The values in the table come from PET-MAD-S 1.6 calculations in UPET and give the density and volume per atom of 10 crystals of three elements. The formula fixes the mean atomic mass, so this column does not depend on the calculations.

```
crystal   structure  density (g/cm³)  volume per atom (Å³)  mean atomic mass (u)
Pb4Se3S      I4/mmm              7.9                 28.87                137.22
HfSiC2         P3m1              7.3                 13.08                 57.65
TiMoN2          R3m              6.0                 11.82                 42.96
Al6CuIr       P-6m2              5.7                 15.32                 52.21
CaZn2As2      P-3m1              5.1                 20.84                 64.14
Sc3GaO6          R3              4.5                 11.16                 30.06
Si2GeN4      P2_1/m              4.0                 10.99                 26.40
LiBe2Ge2     P4/nmm              3.9                 14.44                 34.04
Mg3ZnO4       P-43m              3.6                 11.83                 25.29
Al6SbP5        Pmm2              2.8                 21.81                 36.54
```

Where the mean atomic mass is higher, the volume per atom is mostly larger too. Compared with Al6SbP5, HfSiC2 has a higher mean atomic mass, 57.65 u against 36.54 u, but a volume per atom that is smaller, 13.08 Å³ against 21.81 Å³. The volume per atom is largest for Pb4Se3S, at 28.87 Å³, and smallest for Si2GeN4, at 10.99 Å³.